In this section we turn to 8 crystals of space group Pm, whose transverse speed of sound and estimated Vickers hardness were calculated with MACE-MPA-0 using MACE and are set out in the table below.

```
crystal        transverse speed of sound (km/s)  estimated Vickers hardness (GPa)
Si2SnN4                                   3.873                              10.0
AlGaPN                                    3.702                               8.0
Al2GaInP2N2                               3.049                               5.9
Al4As3P                                   3.237                               5.2
Al2GaIn2As2P3                             2.819                               4.9
Al2In2SbP3                                2.613                               4.2
AlIn5SbAs5                                2.020                               3.2
In3SbAsP                                  1.945                               3.0
```

Of the crystals listed, Si2SnN4 has the highest transverse speed of sound, 3.873 km/s, and In3SbAsP the lowest, at 1.945 km/s. The transverse speed of sound and the estimated Vickers hardness tend to go together: where the transverse speed of sound is higher, the estimated Vickers hardness is mostly higher as well. The tendency does not hold everywhere. Compared with Al2GaInP2N2, Al4As3P has the higher transverse speed of sound (3.237 km/s against 3.049 km/s) but an estimated Vickers hardness that is lower, 5.2 GPa against 5.9 GPa. Averaged over the 3 crystals that contain antimony, the transverse speed of sound comes to 2.193 km/s, compared with 3.336 km/s for the remainder.